Crystals that contain germanium compared by mean nearest-neighbour distances

Calculations with rev-vdW-DF2 in VASP supplied the mean nearest-neighbour distances shown for the 13 crystals that contain germanium in this table. Unlike the other columns, the mean atomic mass comes from the formula alone and not from the calculations.

```
crystal      structure  mean atomic mass (u)  mean nearest-neighbour distance (Å)
GeH4              Cmcm                    15                               1.0792
SiGeN2           P-6m2                    32                               1.8337
GePb2C3           P3m1                    87                               2.0655
Ge2Sn3Pb3C4       P3m1                    98                               2.3080
GePb8C7           P3m1                   113                               2.3369
GeSn3Se4S4       P-3m1                    73                               2.6275
Ge2TeSe         Pmn2_1                    88                               2.6693
CdGeTeSe         P-6m2                    98                               2.7366
GaInGe2Te5         R3m                   108                               2.8653
Ge2P2Te5         P-3m1                    94                               2.8657
GeSb2Te2Se2        R3m                   104                               2.8786
GeBi2Te4         I-4m2                   143                               3.0425
Ge3SnI8           P3m1                   113                               3.0655
```

Of the crystals in the table, Ge3SnI8 has the largest mean nearest-neighbour distance, at 3.0655 Å, and GeH4 has the smallest, at 1.0792 Å. As a rule, though with exceptions, a crystal whose mean nearest-neighbour distance is larger also has a higher mean atomic mass. Not every pair follows it, however. For Ge2P2Te5 the mean nearest-neighbour distance is 2.8657 Å and for GePb8C7 it is 2.3369 Å, so Ge2P2Te5 has the larger mean nearest-neighbour distance, but its mean atomic mass of 94 u is lower than the 113 u found for GePb8C7.